## Films that contain nickel: density of states near the Fermi level and surface energy

In this section I turn to 17 films that contain nickel. Their density of states near the Fermi level and surface energy, as listed below, come from calculations with LDA that I carried out in GPAW.

```
crystal          crystal structure    film  DOS within 0.2 eV of the Fermi level (states/eV per atom)  surface energy (J/m²)
NiGe(010)                     Pnma   5.1 Å                                                        0.5                    1.8
CoNiSiGe(110)                 P4mm   6.6 Å                                                        0.7                    1.3
Co2NiSi6(10-10)              P-3m1   6.5 Å                                                        0.5                    2.2
NiSe(10-10)              NiAs type   6.3 Å                                                        0.7                    0.7
CoNiSi4(001)                  C2/m   6.4 Å                                                        0.4                    2.1
Ti2Ni2SiGe(100)             Pmn2_1   5.5 Å                                                        1.2                    2.8
NiCu(10-10)                   R-3m   4.9 Å                                                        1.3                    2.6
NiIr2Si6(100)                 Immm   7.8 Å                                                        0.4                    1.7
AlCoNiAs(010)               Pmc2_1  17.1 Å                                                        0.4                    2.4
MnAl2Ni(110)                P4/mmm   7.8 Å                                                        0.6                    2.1
Ni3Sn4(001)                   C2/m   9.9 Å                                                        0.5                    1.2
NiAs2(100)                    Pnnm  11.7 Å                                                        0.3                    1.6
CoNiSiSn(110)                 P4mm   6.8 Å                                                        0.7                    1.1
NiPdSiGe(010)               Pmc2_1  17.7 Å                                                        0.4                    1.9
TiCoNi2Si2(010)             Pmc2_1  20.5 Å                                                        0.8                    2.6
NiPtSi2(100)                Pmn2_1   7.0 Å                                                        0.4                    2.0
NiPdSi2(010)                Pmn2_1  16.0 Å                                                        0.4                    2.1
```

No crystal in the table exceeds Ti2Ni2SiGe(100) in surface energy (2.8 J/m²), and none falls below NiSe(10-10) (0.7 J/m²). For these crystals, surface energy and density of states near the Fermi level seem to vary independently of one another.